**Minimum direct gap and formation energy across crystals of four elements**

The table below lists minimum direct gap and formation energy for 9 crystals of four elements. All values were calculated with SCAN in VASP.

```
crystal            minimum direct gap (eV)  formation energy (eV/atom)
GaIn2SbP2 (Imm2)                       0.5                     -0.2767
Ba2TaBiO6 (C2/m)                       2.8                     -2.7965
TaAu3Te2S2 (Cmm2)                      1.3                     -0.3838
Zr4NiPt3Ge4 (R3m)                      1.5                     -1.2089
SnPbSeS (R3m)                          0.5                     -0.4680
GaInSbP (P3m1)                         0.2                     -0.2335
La2YScO6 (P3m1)                        4.1                     -3.7607
GaBPN (P3m1)                           0.8                     -0.5062
AlGa2In3P6 (P31m)                      1.4                     -0.3993
```

Crystals with a higher formation energy mostly have a smaller minimum direct gap. It is a tendency, not a strict rule. TaAu3Te2S2 is one case that doesn't fit. Its formation energy of -0.3838 eV/atom is higher than the -0.4680 eV/atom of SnPbSeS. Its minimum direct gap of 1.3 eV is larger than the 0.5 eV of SnPbSeS.

For minimum direct gap, La2YScO6 is at the top with 4.1 eV. GaInSbP is at the bottom with 0.2 eV. Split the table by whether the crystals contain phosphorus. The 4 that do average 0.7 eV in minimum direct gap, the others 2.0 eV. Keep in mind that these calculations say nothing about whether each crystal can actually be made. A few are known only on paper.